For 8 indium-doped crystals, we collect here the substitution energy and change in volume per atom as obtained from PET-OMat-S calculations carried out in UPET 0.3.1.

```
crystal,crystal structure,defect,substitution energy (eV),change in volume (%)
ScTe,NiAs type,"In-doped, cell of 36 atoms",1.940,1.632
Cu2ZnSnSe4,I-42m,"In-doped, cell of 32 atoms",-0.403,-0.265
AlN,zinc blende,"In-doped, cell of 54 atoms",3.600,1.638
Fe3Sn,Fm-3m,"In-doped, cell of 32 atoms",0.526,0.359
Al2CdS4,spinel,"In-doped, cell of 28 atoms",0.801,0.046
Al5Mo,P6_322,"In-doped, cell of 36 atoms",1.262,1.313
TiRuO4,Cmmm,"In-doped, cell of 24 atoms",4.768,3.240
TaSiC2,P3m1,"In-doped, +1.5% biaxial strain in the (0001) plane, cell of 32 atoms",1.893,0.556
```

In most cases, a crystal with a higher substitution energy than another also has a larger change in volume per atom. Not every pair follows this pattern. Although In-doped Al2CdS4 has a higher substitution energy than In-doped Fe3Sn, 0.801 eV versus 0.526 eV, its change in volume per atom of 0.046 % is smaller than that of In-doped Fe3Sn, which is 0.359 %. In terms of change in volume per atom, the table spans from In-doped Cu2ZnSnSe4, at −0.265 %, up to In-doped TiRuO4, at 3.240 %. The defect energies are for neutral defects, with atoms exchanged with the pure elements.